None of the numbers in this table were measured. They are the maximum zone-centre phonon frequency without LO shift, mean nearest-neighbour distance, minimum optical phonon frequency and density of 11 crystals that contain silver, computed with MACE-MPA-0 in MACE 0.3.16.

\begin{tabular}{lrrrrr}
\hline
crystal & structure & max. phonon at Γ, no LO shift (cm⁻¹) & mean nearest-neighbour distance (Å) & min. optical phonon at Γ (cm⁻¹) & density (g/cm³) \\
\hline
GaAgSeO & R3m & 324.6 & 2.389 & -124 & 7.14 \\
CuAgSn8 & C222 & 132.2 & 2.815 & 16 & 7.29 \\
AlAgSe2 & I-42d & 342.6 & 2.492 & 23 & 4.79 \\
In8AgAu & C222 & 132.2 & 2.886 & 29 & 7.89 \\
Al5NiAg2 & Pmm2 & 304.3 & 2.615 & 54 & 5.46 \\
Co2Cu3Ag & Pm & 257.7 & 2.530 & 71 & 9.08 \\
Cu5Ag & P4/mmm & 224.8 & 2.569 & 75 & 9.01 \\
LaAl3Ag2 & P6/mmm & 320.2 & 2.818 & 79 & 6.01 \\
NiAgPt2 & P4/mmm & 197.7 & 2.751 & 100 & 15.44 \\
Ni2AgSn & F-43m & 178.5 & 2.694 & 106 & 9.48 \\
FeAg3 & Fm-3m & 159.9 & 2.797 & 110 & 9.35 \\
\hline
\end{tabular}

As a rule of thumb, the maximum zone-centre phonon frequency without LO shift runs against the mean nearest-neighbour distance here. A crystal whose mean nearest-neighbour distance is larger mostly has a maximum zone-centre phonon frequency without LO shift that is lower. One exception is LaAl3Ag2. Its mean nearest-neighbour distance of 2.818 Å is larger than the 2.694 Å of Ni2AgSn, but its maximum zone-centre phonon frequency without LO shift, at 320.2 cm⁻¹, is higher than that of Ni2AgSn, at 178.5 cm⁻¹. If any phonon frequency in the table is negative, the structure has an imaginary mode. That is enough to say that the crystal is not stable in this form.